Calculated volume per atom, lattice parameter c and density for a set of crystals of space group Ccce

Below are 16 crystals of space group Ccce with their volume per atom, lattice parameter c and density. The values were calculated with PET-OMAD-S, using UPET.

| crystal | volume per atom (Å³) | c (Å) | density (g/cm³) |
|---|---|---|---|
| AuBi4 | 28.9 | 6.7371 | 11.870 |
| ZnPb4 | 28.1 | 6.7750 | 10.551 |
| PtPb4 | 27.2 | 6.6732 | 12.518 |
| PdPb4 | 27.1 | 6.6434 | 11.478 |
| AuSn4 | 24.8 | 6.5007 | 8.998 |
| PdSn4 | 23.5 | 6.3957 | 8.224 |
| PtSn4 | 23.4 | 6.4006 | 9.505 |
| IrSn4 | 22.7 | 6.3030 | 9.759 |
| In4Cu | 22.5 | 6.1622 | 7.706 |
| ZnAl4 | 17.5 | 5.5943 | 3.292 |
| Al4Pt | 17.3 | 5.5449 | 5.806 |
| Al4Cu | 16.6 | 5.5542 | 3.431 |
| La2WO6 | 15.6 | 5.8678 | 6.615 |
| PtSi4 | 15.1 | 5.5621 | 6.745 |
| PdSi4 | 15.0 | 5.4869 | 4.830 |
| CuSi4 | 14.3 | 5.3309 | 4.083 |

The lattice parameter c is largest for ZnPb4 (6.7750 Å) and smallest for CuSi4 (5.3309 Å). On the whole, the volume per atom is larger where the lattice parameter c is larger. An exception is La2WO6: its lattice parameter c is larger than that of Al4Pt (5.8678 Å against 5.5449 Å), yet its volume per atom is smaller (15.6 Å³ against 17.3 Å³). Averaged over the 3 crystals that contain silicon, the lattice parameter c is 5.4600 Å, against 6.2425 Å for the rest.